# Crystals that contain nickel, volume per atom and formation energy

This table lists the volume per atom and formation energy of 17 crystals that contain nickel, which I calculated with PBEsol in Quantum ESPRESSO 7.5. The column with the mean atomic mass comes from the formulas, not from the calculations.

<table>
<tr><th>crystal</th><th>mean atomic mass (u)</th><th>volume per atom (Å³)</th><th>formation energy (eV/atom)</th></tr>
<tr><td>CoNiC4 (R-3m)</td><td>27.6</td><td>7.773</td><td>1.6767</td></tr>
<tr><td>NiCN2 (P6_3/mmc)</td><td>24.7</td><td>8.998</td><td>0.2275</td></tr>
<tr><td>Ni5Si3 (Cmmm)</td><td>47.2</td><td>10.668</td><td>-0.5494</td></tr>
<tr><td>CoNiRu (Imm2)</td><td>72.9</td><td>11.219</td><td>0.1237</td></tr>
<tr><td>TiNi3 (P6_3/mmc)</td><td>56.0</td><td>11.248</td><td>-0.5068</td></tr>
<tr><td>V2NiO6 (C2/m)</td><td>28.5</td><td>12.251</td><td>-1.9951</td></tr>
<tr><td>Co2NiSi6 (Immm)</td><td>38.3</td><td>12.571</td><td>-0.5572</td></tr>
<tr><td>Ni3Ge2 (P-6m2)</td><td>64.3</td><td>12.636</td><td>-0.3107</td></tr>
<tr><td>MnFeNi3Pt3 (P-4m2)</td><td>109.0</td><td>12.685</td><td>-0.1937</td></tr>
<tr><td>CoNi3Si8 (Pm-3m)</td><td>38.3</td><td>12.794</td><td>-0.5026</td></tr>
<tr><td>FeNi3S8 (R-3)</td><td>40.7</td><td>13.633</td><td>-0.4502</td></tr>
<tr><td>TaAlNi (Cmmm)</td><td>88.9</td><td>14.130</td><td>-0.2461</td></tr>
<tr><td>Ni3Pt3Pb2 (P-4m2)</td><td>147.0</td><td>15.108</td><td>0.0034</td></tr>
<tr><td>NiPt2 (fluorite)</td><td>149.6</td><td>15.233</td><td>0.2796</td></tr>
<tr><td>Mn2NiCuSb2 (R3m)</td><td>79.3</td><td>17.164</td><td>-0.0119</td></tr>
<tr><td>In2Ni (I4/mcm)</td><td>96.1</td><td>18.032</td><td>-0.1501</td></tr>
<tr><td>NiPdTe2Se2 (P2/m)</td><td>96.4</td><td>20.867</td><td>-0.2873</td></tr>
</table>

The volume per atom ranges from 7.773 Å³ for CoNiC4 up to 20.867 Å³ for NiPdTe2Se2. Crystals with a higher mean atomic mass mostly have a larger volume per atom as well. CoNiRu has a higher mean atomic mass than CoNi3Si8 (72.9 u against 38.3 u), yet its volume per atom is smaller (11.219 Å³ against 12.794 Å³).